# Computed minimum optical phonon frequency and band gap, crystals of space group Pmma that contain oxygen

The minimum optical phonon frequency and band gap shown here were calculated for 6 crystals of space group Pmma that contain oxygen with VASP at the PBEsol level. The mean atomic masses were not computed but derived from the formulas.

```
crystal   mean atomic mass (u)  min. optical phonon at Γ (cm⁻¹)  band gap (eV)
LaZrNO2                   55.2                             −238          1.310
ZnCdSnO4                  51.5                               44          0.476
TaSbO5                    54.7                              −59          0.159
IrMoO5                    52.6                               91          0.000
LaHfNO2                   72.7                             −230          1.272
HfSnO4                    60.2                               15          2.880
```

At 91 cm⁻¹, the minimum optical phonon frequency of IrMoO5 is the highest in the table. At −238 cm⁻¹, that of LaZrNO2 is the lowest. Crystals with higher minimum optical phonon frequencies mostly have lower mean atomic masses. The trend does not always hold. IrMoO5 has a higher minimum optical phonon frequency than ZnCdSnO4 (91 cm⁻¹ against 44 cm⁻¹), yet its mean atomic mass is higher: 52.6 u compared with 51.5 u. The table reports imaginary phonon frequencies as negative numbers. Where one appears, the structure is not stable in this form.